Calculated values of the static permittivity, electronic permittivity, mean nearest-neighbour distance and birefringence are reported here for 10 crystals that contain oxygen. All calculations were carried out in the unnamed plane-wave code at the PBEsol level.

```
crystal,static relative permittivity,electronic relative permittivity,mean nearest-neighbour distance (Å),"birefringence, extraordinary less ordinary index"
TiO2 (I4_1/amd),50.58,6.66,1.9280,-0.112
Ba2TiSnO6 (Fm-3m),32.15,5.34,2.1585,0.000
Hf3SnO8 (I-42m),78.50,5.15,2.0328,-0.100
La2O3 (P-3m1),26.59,4.89,2.4187,-0.016
YNbO4 (I4_1/a),21.03,4.86,1.9480,-0.065
ZnAlGaO4 (R3m),13.92,4.00,1.9243,0.036
SnO2 (P3_221),8.24,3.91,1.9544,0.051
SiO2 (P3_221),4.70,2.50,1.6194,0.010
HfSiO4 (F-43m),3.87,2.26,1.6759,0.000
SnSiO4 (F-43m),4.43,2.26,1.6625,0.000
```

Of all entries, La2O3 has the largest mean nearest-neighbour distance, at 2.4187 Å, while SiO2 has the smallest, at 1.6194 Å. Where the static permittivity is higher, the mean nearest-neighbour distance is mostly larger too.

An exception is found in TiO2 and La2O3: the static permittivity of TiO2 is higher (50.58 against 26.59), yet its mean nearest-neighbour distance is smaller (1.9280 Å against 2.4187 Å). SiO2 and HfSiO4 also depart from the tendency. Although a higher static permittivity is obtained for SiO2 (4.70, compared with 3.87 for HfSiO4), its mean nearest-neighbour distance of 1.6194 Å is smaller than the 1.6759 Å found for HfSiO4.